# Calculated elastic constant C12, elastic constant C11 and elastic constant C44 for crystals of four elements

Calculated values of elastic constant C12, elastic constant C11 and elastic constant C44 are given for 11 crystals of four elements. The calculations used PET-OMat-S in UPET.

| crystal | structure | C12 (GPa) | C11 (GPa) | C44 (GPa) |
|---|---|---|---|---|
| KScTeS | R3m | 21.2 | 72.4 | 23 |
| Na3SrYSe4 | P-43m | 24.0 | 43.0 | 8 |
| Cu2Ru2SbAs | P4mm | 76.3 | 191.7 | 15 |
| Ta4Nb2C3N3 | P-62m | 172.3 | 547.4 | 155 |
| TiWSiC3 | P3m1 | 130.3 | 295.1 | 29 |
| TaRuCN | P-6 | 269.2 | 227.2 | 34 |
| SrLiGaP2 | I-4m2 | 7.7 | 136.2 | 12 |
| V2CoRuO6 | R3 | 148.0 | 159.7 | 81 |
| Co3GeSnS2 | R-3m | 65.3 | 168.5 | 74 |
| AlGa6Sb3As4 | R3m | 30.9 | 99.0 | 29 |
| ScMn6Si3Sn3 | P-6m2 | 69.1 | 227.0 | 74 |

The highest elastic constant C44 belongs to Ta4Nb2C3N3 and the lowest elastic constant C44 to Na3SrYSe4. Where the elastic constant C12 is higher, the elastic constant C44 is mostly higher too. For TiWSiC3 and Co3GeSnS2 the order is different: TiWSiC3 has the higher elastic constant C12 (130.3 GPa versus 65.3 GPa), while its elastic constant C44 (29 GPa) is lower than that of Co3GeSnS2 (74 GPa).